Computed mean nearest-neighbour distance, density and formation energy of crystals of space group Pm-3m

I calculated the mean nearest-neighbour distance, density and formation energy of 18 crystals of space group Pm-3m with PBEsol, using GPAW, and collected the results in the following table. No calculation was needed for the mean atomic mass, as it was obtained from the formula of each crystal.

\begin{tabular}{lrrrr}
\hline
crystal & mean nearest-neighbour distance (Å) & density (g/cm³) & mean atomic mass (u) & formation energy (eV/atom) \\
\hline
Ti3AlC & 2.242 & 4.3 & 36.52 & -0.64 \\
Y3InP4 & 2.798 & 4.8 & 63.18 & -1.20 \\
CaZn3F8 & 2.195 & 4.9 & 32.35 & -2.58 \\
ScTi3N4 & 2.134 & 5.2 & 30.57 & -1.93 \\
ScZr3S4 & 2.578 & 5.4 & 55.86 & -1.67 \\
Ge4Se3S & 2.753 & 5.6 & 69.94 & -0.25 \\
NiRu3Si8 & 2.345 & 5.6 & 48.88 & -0.36 \\
Cs2HgSe & 3.547 & 5.7 & 136.35 & -0.69 \\
ScZn3B & 2.245 & 5.9 & 50.38 & 0.19 \\
Cu3NF3 & 2.077 & 6.1 & 37.38 & -0.63 \\
Y4BiAs3 & 2.940 & 6.4 & 98.67 & -1.37 \\
Zn3PbSe4 & 2.757 & 7.1 & 89.90 & -0.32 \\
Cd4Te3S & 2.929 & 7.1 & 108.06 & -0.27 \\
LiGa2Pd & 2.646 & 7.3 & 63.20 & -0.49 \\
ZnCd3Te4 & 2.956 & 7.3 & 114.13 & -0.21 \\
YBi3Se4 & 3.006 & 7.9 & 128.97 & -0.51 \\
SnPb3O & 2.702 & 10.1 & 151.26 & -0.32 \\
CoW15 & 2.712 & 18.9 & 176.03 & 0.07 \\
\hline
\end{tabular}

When the crystals were compared, those with a higher mean atomic mass mostly also had a higher density. Cs2HgSe and LiGa2Pd went against this. With 136.35 u, Cs2HgSe had a higher mean atomic mass than LiGa2Pd, which had 63.20 u. Even so, the density of Cs2HgSe, 5.7 g/cm³, was lower than that of LiGa2Pd, 7.3 g/cm³. The volume per atom explained why Cs2HgSe was less dense than LiGa2Pd despite its heavier atoms: it was 39.94 Å³ for Cs2HgSe against 14.47 Å³ for LiGa2Pd.